This table reports calculated maximum atomic spin moment and band gap for 7 sheets that contain manganese. All values come from PBEsol calculations performed in VASP. All structures were first relaxed using PBE, and the present calculations were performed on these relaxed structures.

| crystal | max. spin moment of an atom (μB) | band gap (eV) |
|---|---|---|
| MgMnZn2Cl8 | 4.4 | 2.06 |
| MnZnCl4 | 4.4 | 1.80 |
| MnPO3 | 4.5 | 1.33 |
| MnPSe3 | 4.2 | 0.00 |
| MnAlGaS4 | 4.0 | 0.00 |
| MnZnPCl | 4.2 | 0.00 |
| MnPTe3 | 3.8 | 0.00 |

The data suggest a general tendency: where the band gap is larger, the maximum atomic spin moment is usually larger too. One departure from the trend concerns MgMnZn2Cl8 and MnPO3. With 2.06 eV against 1.33 eV, MgMnZn2Cl8 has the larger band gap, but its maximum atomic spin moment (4.4 μB) is smaller than that of MnPO3 (4.5 μB).